## Point defects in crystals that contain germanium: maximum shift of a host atom, gap between filled and empty levels, defect formation energy and outward shift of the neighbours

Listed here are 6 point defects in crystals that contain germanium with their maximum shift of a host atom, gap between filled and empty levels, defect formation energy and outward shift of the neighbours, all calculated with PBEsol using the unnamed code.

```
crystal  crystal structure                                      defect  max. shift of a host atom (Å)  gap between filled and empty levels (eV)  defect formation energy (eV)  mean outward shift of neighbours (Å)
SiGeO4              C222_1         Ge-on-Si antisite, cell of 24 atoms                          0.138                                      4.00                           3.6                                 0.121
MgGeN2              Pna2_1   N vacancy (site 2 of 2), cell of 31 atoms                          0.098                                      0.12                           3.2                                −0.032
Si2Ge                 P3m1  Si vacancy (site 8 of 8), cell of 47 atoms                          0.381                                      0.00                           2.3                                −0.145
SiGe                  C2/c                Ge vacancy, cell of 63 atoms                          0.372                                      0.00                           3.1                                −0.327
SiGe3O8                 C2  Ge vacancy (site 2 of 2), cell of 23 atoms                          0.706                                      1.18                          11.5                                −0.387
Si11Ge3                 Cm  Ge vacancy (site 3 of 3), cell of 55 atoms                          0.515                                      0.00                           3.4                                −0.400
```

On the whole, a higher defect formation energy goes with a larger gap between filled and empty levels. The Ge vacancy in SiGe3O8 is an exception: its defect formation energy is higher than that of the Ge-on-Si antisite in SiGeO4 (11.5 eV against 3.6 eV), yet its gap between filled and empty levels is smaller (1.18 eV against 4.00 eV).

Defect energies refer to neutral defects, with atoms exchanged with the pure elements.